### Computed change in volume per atom and density of states near the Fermi level for point defects in crystals that contain iridium

What the table holds is the change in volume per atom and density of states near the Fermi level of 18 point defects in crystals that contain iridium, and every value comes from a PBEsol calculation run in the unnamed plane-wave code.

| crystal | crystal structure | defect | change in volume (%) | DOS within 0.4 eV of the Fermi level (states/eV per atom) |
|---|---|---|---|---|
| VIr | P4/mmm | W-doped, cell of 32 atoms | 0.7 | 1.022 |
| V3Ir | Pm-3n | Co-doped, cell of 32 atoms | -0.9 | 0.859 |
| Nb3Ir | Pm-3n | 25% Pt | 0.4 | 0.822 |
| LaIrGe | I4_1md | Pb-doped, cell of 30 atoms | 1.9 | 0.704 |
| Ti3In3Ir2 | P-62m | Nb-doped, cell of 24 atoms | 0.4 | 0.549 |
| IrO2 | rutile | Zn-doped, cell of 24 atoms | 0.1 | 0.473 |
| IrSn2 | fluorite | Co-doped, cell of 24 atoms | -1.3 | 0.466 |
| NbVIr2O8 | Pmmm | Cl-doped, cell of 24 atoms | 3.9 | 0.442 |
| ScIrAs | P-62m | 11.1% S | -0.1 | 0.439 |
| Co2NiIrSi4 | Pm | Fe-doped, cell of 32 atoms | -0.5 | 0.416 |
| Ir5Sn7 | I4mm | Pt-doped, cell of 36 atoms | 0.4 | 0.363 |
| NiPd2IrGe2 | P4/nmm | 12.5% In | 2.5 | 0.357 |
| Al4NiPtIrRu | Pmmm | Zn-doped, cell of 32 atoms | 0.2 | 0.351 |
| TaIrSi | Pnma | Ru-doped, cell of 24 atoms | -0.1 | 0.349 |
| TaIrO4 | Pmn2_1 | 12.5% Sb | 1.4 | 0.306 |
| NiIr2RuSi8 | Cmmm | Ga-doped, cell of 24 atoms | 1.3 | 0.289 |
| TiIrO4 | Cmmm | 12.5% N | 0.8 | 0.288 |
| Ir3S8 | R-3 | As-doped, cell of 33 atoms | 0.1 | 0.238 |

Nothing in the table has a density of states near the Fermi level above that of W-doped VIr, 1.022 states/eV per atom, or below that of As-doped Ir3S8, 0.238 states/eV per atom. Sorting these crystals by density of states near the Fermi level tells us nothing clear about their change in volume per atom. If we take just the 3 crystals that contain vanadium, their density of states near the Fermi level averages 0.774 states/eV per atom, against 0.427 states/eV per atom for the other crystals.